# Crystals of space group P4/mmm: maximum zone-centre phonon frequency without LO shift and elastic constant C12

The unnamed code was used to calculate maximum zone-centre phonon frequency without LO shift and elastic constant C12 at the PBEsol level for 18 crystals of space group P4/mmm, and the table reports the values obtained.

```
crystal    max. phonon at Γ, no LO shift (cm⁻¹)  C12 (GPa)
Ti2TaBi                                  238.36      104.8
NiRu                                     241.43      211.9
Ag2ClF                                   260.35       62.7
Fe6AuPt                                  276.55      165.0
Fe5Ni4Pt                                 295.36       73.4
Al2CuRu3                                 332.40      181.1
NbAl5Ni4                                 361.38      127.2
Al5RhW2                                  371.91      166.8
Al4Ni3Rh                                 400.97      162.5
Al4GaCo5                                 414.09      144.5
MgCu3O4                                  466.95      122.9
ZrHfSiC                                  477.45      141.0
TiInN2                                   524.48      126.4
ZrNbN2                                   533.17      277.4
Li5TiAs2N                                659.59       36.1
MgFeO2                                   717.25      144.3
ZrVB2                                    720.55      171.4
SrTi2GeO6                                775.20      123.1
```

The highest maximum zone-centre phonon frequency without LO shift in the table belongs to SrTi2GeO6 (775.20 cm⁻¹), the lowest to Ti2TaBi (238.36 cm⁻¹). The values of elastic constant C12 and maximum zone-centre phonon frequency without LO shift in the table are not related in a clear way. Of the crystals in the table, 3 contain oxygen. Their mean maximum zone-centre phonon frequency without LO shift is 653.13 cm⁻¹, compared with 407.20 cm⁻¹ for the others.